Crystals that contain tin and their volume per atom and density

The numbers below are calculated, not measured. They give volume per atom and density for 10 crystals that contain tin, from PBEsol runs in CP2K. The mean atomic mass is not a result of the runs. It comes from the formula.

\begin{tabular}{lrrr}
\hline
crystal & volume per atom (Å³) & density (g/cm³) & mean atomic mass (u) \\
\hline
GeSn (P2/c) & 23.9 & 6.6 & 95.7 \\
Si3Sn (Cmcm) & 23.7 & 3.6 & 50.7 \\
Ge4SnSe5 (R-3m) & 23.2 & 5.7 & 80.4 \\
Si3Ge4Sn (P-43m) & 23.6 & 4.3 & 61.7 \\
SiSn2 (P3m1) & 30.8 & 4.8 & 88.5 \\
Pt2SnPb7 (Cm) & 28.1 & 11.6 & 195.9 \\
NiAuSn (I4/mmm) & 17.5 & 11.9 & 124.8 \\
Sn2TeSe (R-3m) & 29.7 & 6.2 & 111.0 \\
CdSnP2 (R3m) & 26.1 & 4.7 & 73.3 \\
KSnI3 (cubic perovskite) & 47.7 & 3.7 & 107.7 \\
\hline
\end{tabular}

- If you sort by density, the mean atomic mass mostly rises along with it. A higher density tends to mean a higher mean atomic mass.
- The trend breaks for Ge4SnSe5 and KSnI3. Their densities are 5.7 g/cm³ and 3.7 g/cm³, their mean atomic masses 80.4 u and 107.7 u. So Ge4SnSe5 has the higher density but a lower mean atomic mass.
- The atoms of KSnI3 are heavier, but KSnI3 is still less dense than Ge4SnSe5. Each atom takes more room, 47.7 Å³ against 23.2 Å³. That explains it.